The table below lists the band gap and mean nearest-neighbour distance of 11 crystals of space group C2. All values were calculated with LDA in VASP 6.6.1.

```
crystal        band gap (eV)  mean nearest-neighbour distance (Å)
SiGeO4                  4.36                               1.6408
ScInSi2O7               3.69                               1.7101
ZrHf2Si2SnO12           3.77                               1.7533
Si5SnC6                 1.36                               1.8965
LaScNb2O8               3.22                               1.9495
Tl2Cu2Se3S              0.00                               2.3680
Zn2Si2Sb3As             0.44                               2.4667
Cs2GaFeS4               0.44                               2.5521
W2MoSi4Ge2              0.00                               2.5595
Zn2Cd4Te4SeS            0.53                               2.5760
HfTiSi3Ge               0.00                               2.5808
```

- The band gap and the mean nearest-neighbour distance tend to move in opposite directions here: a larger band gap usually comes with a smaller mean nearest-neighbour distance.
- Zn2Cd4Te4SeS and Tl2Cu2Se3S go against this trend. Zn2Cd4Te4SeS has the larger band gap of the two (0.53 eV against 0.00 eV), yet its mean nearest-neighbour distance (2.5760 Å) is larger than that of Tl2Cu2Se3S (2.3680 Å).
- Looking at the mean nearest-neighbour distance column, the largest value is 2.5808 Å for HfTiSi3Ge and the smallest is 1.6408 Å for SiGeO4.